Overview of electron affinity, ionisation energy and band gap for films that contain silicon

The table below gives the electron affinity, ionisation energy and band gap of 13 films that contain silicon, all calculated with r2SCAN+rVV10 in the unnamed plane-wave code.

```
crystal         crystal structure              film  electron affinity (eV)  ionisation energy (eV)  band gap (eV)
Cs2SiF6(110)                Fm-3m            12.5 Å                   0.770                   8.233           7.46
Si2N2O(110)                Cmc2_1             9.4 Å                   2.705                   6.910           4.21
SiGeN2O(010)                   Cm             6.0 Å                   4.446                   6.875           2.43
Y2Si2O7(110)                 C2/m            10.7 Å                   1.707                   6.513           4.81
MgSiO3(110)                  Cmcm            10.3 Å                   2.180                   6.298           4.12
Si5Ge(11-20)                 P3m1   3.9 Å, H-capped                   2.832                   5.198           2.37
SiC2(11-20)                  P3m1             8.8 Å                   4.889                   5.037           0.15
WSiC2(11-20)                 P3m1             4.6 Å                   4.602                   4.920           0.32
Si2Sn(11-20)                 P3m1   6.2 Å, H-capped                   3.243                   4.900           1.66
Si2Ge(11-20)                 P3m1   7.8 Å, H-capped                   3.335                   4.756           1.42
Si3Ge(11-20)                  R3m  11.6 Å, H-capped                   3.577                   4.695           1.12
Si3PbC4(11-20)               P3m1             8.1 Å                   3.981                   4.361           0.38
Si5C(100)                   I-4m2   5.4 Å, H-capped                   3.771                   4.253           0.48
```

If you compare two crystals, the one with the larger band gap usually has the smaller electron affinity. Take SiGeN2O(010) and Si2Ge(11-20), which do not fit: the band gap of SiGeN2O(010) is larger (2.43 eV, against 1.42 eV for Si2Ge(11-20)), whilst its electron affinity is larger (4.446 eV, against 3.335 eV). Averaged over the 4 crystals that contain carbon, the electron affinity is 4.311 eV. For the others it is 2.755 eV.